### Computed distance to the site's neighbours and change in volume per atom of selected point defects in crystals that contain sodium

The table below lists the distance to the site's neighbours and change in volume per atom of 17 point defects in crystals that contain sodium, all calculated with PBEsol in VASP 6.6.1.

| crystal | crystal structure | defect | mean distance to neighbours (Å) | change in volume (%) |
|---|---|---|---|---|
| NaLiY2S4 | C2/m | 12.5% Hf | 2.568 | -2.142 |
| Na2LiAlH6 | Fm-3m | Pb-doped, cell of 40 atoms | 2.119 | 13.701 |
| NaF | rock salt | Zn-doped, cell of 32 atoms | 2.355 | 1.090 |
| NaH | rock salt | Mg-doped, cell of 32 atoms | 2.090 | -0.037 |
| NaLaTi2O6 | I-42m | Li-doped, cell of 40 atoms | 2.714 | -0.490 |
| NaTlF2 | R-3m | Mn-doped, cell of 28 atoms | 2.088 | -1.358 |
| NaInSe2 | R-3m | Pb-doped, cell of 28 atoms | 2.903 | 1.453 |
| Na4MgAu | I422 | Cd-doped, cell of 24 atoms | 2.768 | -0.633 |
| Na2SiO3 | Cmc2_1 | 25% Zn | 2.404 | 0.647 |
| NaGaSi2O6 | C2/c | Ge-doped, cell of 40 atoms | 2.083 | 1.656 |
| Na4Ag4Te2SeS | I4mm | Mn-doped, cell of 24 atoms | 2.943 | 0.667 |
| NaScO2 | R-3m | Mg-doped, cell of 28 atoms | 2.145 | -0.636 |
| Cs2NaAlCl6 | Fm-3m | Cu-doped, cell of 40 atoms | 2.910 | 0.639 |
| NaCuO | I4/mmm | Cd-doped, cell of 36 atoms | 2.185 | 2.285 |
| Na2HgSn | F-43m | Al-doped, cell of 32 atoms | 3.090 | -0.022 |
| Na6S5O | P3 | Li-doped, cell of 36 atoms | 1.920 | -1.248 |
| NaSnSb | P6_3mc | Si-doped, cell of 24 atoms | 2.955 | -2.337 |

For these crystals, the distance to the site's neighbours and the change in volume per atom seem to vary independently of each other. The distance to the site's neighbours ranges from 1.920 Å for Li-doped Na6S5O up to 3.090 Å for Al-doped Na2HgSn. Pb-doped Na2LiAlH6 (distance to the site's neighbours 2.119 Å) and Mg-doped NaScO2 (distance to the site's neighbours 2.145 Å) are nearly identical in distance to the site's neighbours but not in change in volume per atom, which is 13.701 % and -0.636 % respectively.